## Calculated values of density of states near the Fermi level and maximum shift of a host atom for point defects in crystals that contain tungsten

The following table gives calculated values of the density of states near the Fermi level and maximum shift of a host atom for 19 point defects in crystals that contain tungsten. All calculations were carried out with PBEsol in VASP 6.6.1.

```
crystal	crystal structure	defect	DOS within 0.4 eV of the Fermi level (states/eV per atom)	max. shift of a host atom (Å)
AgW3	Cu3Au type	W-on-Ag antisite, cell of 32 atoms	0.665	0.017
Ta3WC2	P3m1	C vacancy (next to 6 Ta), cell of 23 atoms	0.465	0.027
K2W3O9	P-3m1	O interstitial, cell of 43 atoms	0.325	0.027
ReW2O9	Cmmm	Re-on-W antisite, cell of 24 atoms	0.267	0.030
Re2W	P-3m1	H interstitial, cell of 25 atoms	0.821	0.041
WSi2	I4/mmm	Si-on-W antisite, cell of 27 atoms	0.229	0.043
Re3WB8	Imm2	Re vacancy (site 1 of 2), cell of 23 atoms	0.299	0.049
ZrWC2	R-3m	Zr-on-W antisite, cell of 28 atoms	0.303	0.062
WP	WC type	W vacancy, cell of 35 atoms	0.390	0.072
TiAl6W	Cmmm	Al vacancy (site 3 of 3), cell of 31 atoms	0.362	0.080
W3MoSi8	P2/m	W vacancy (site 1 of 2), cell of 23 atoms	0.146	0.081
WMoSi4	P2_1/m	W vacancy, cell of 23 atoms	0.110	0.081
NiW	P4/mmm	W vacancy, cell of 31 atoms	0.869	0.085
W2MoN3	P-6m2	W-on-Mo antisite, cell of 24 atoms	0.470	0.098
WMoN2	Imm2	Mo vacancy (site 2 of 2), cell of 23 atoms	0.435	0.106
NbWMoSi6	Fmm2	Si vacancy (next to 1 Mo, 1 Nb, 5 Si and 3 W), cell of 26 atoms	0.387	0.128
Al10WMo	P312	Al vacancy (site 3 of 5), cell of 35 atoms	0.279	0.137
ReWO6	P4/mmm	H interstitial, cell of 33 atoms	0.195	0.147
W	bcc	N interstitial, cell of 33 atoms	0.512	0.341
```

In this table, knowing the density of states near the Fermi level of a crystal said little about its maximum shift of a host atom. The largest maximum shift of a host atom in the table was that of the N interstitial in W, 0.341 Å, and the smallest was that of the W-on-Ag antisite in AgW3, 0.017 Å.